## Crystals that contain arsenic and their calculated density, longitudinal speed of sound, shear modulus and formation energy

I ran AM05 calculations in SIESTA 5.4.2 for 10 crystals that contain arsenic, and the table gives the resulting density, longitudinal speed of sound, shear modulus and formation energy.

| crystal | structure | density (g/cm³) | longitudinal speed of sound (km/s) | shear modulus (GPa) | formation energy (eV/atom) |
|---|---|---|---|---|---|
| MgSn2As2 | R-3m | 5.650 | 4.04 | 29.83 | −0.239 |
| AlGaIn2As4 | P-42m | 5.003 | 4.58 | 33.39 | −0.298 |
| AlGaInAs3 | P3m1 | 4.841 | 4.79 | 35.85 | −0.307 |
| MoSiAs | P4/nmm | 7.248 | 6.40 | 91.12 | −0.331 |
| K4HgAsP | R3m | 2.998 | 3.15 | 9.10 | −0.458 |
| Al4AsP3 | P-4m2 | 2.683 | 7.20 | 44.59 | −0.499 |
| RbMg4As2P | P4/mmm | 2.944 | 3.97 | 15.07 | −0.628 |
| CsMg4As2P | P4/mmm | 3.235 | 4.21 | 21.20 | −0.662 |
| MgZr2As3Cl | P4/mmm | 5.111 | 5.37 | 45.48 | −0.971 |
| YAs | rock salt | 5.692 | 5.27 | 55.87 | −1.617 |

The highest longitudinal speed of sound in the table belongs to Al4AsP3 (7.20 km/s), and the lowest to K4HgAsP (3.15 km/s). Crystals with a higher shear modulus tend to have a higher longitudinal speed of sound as well, although the trend is not strict. One departure from the trend: YAs has a higher shear modulus than Al4AsP3 (55.87 GPa versus 44.59 GPa), while its longitudinal speed of sound is lower (5.27 km/s versus 7.20 km/s). Although the shear modulus is almost identical for Al4AsP3 (44.59 GPa) and MgZr2As3Cl (45.48 GPa), the longitudinal speed of sound differs markedly: 7.20 km/s against 5.37 km/s.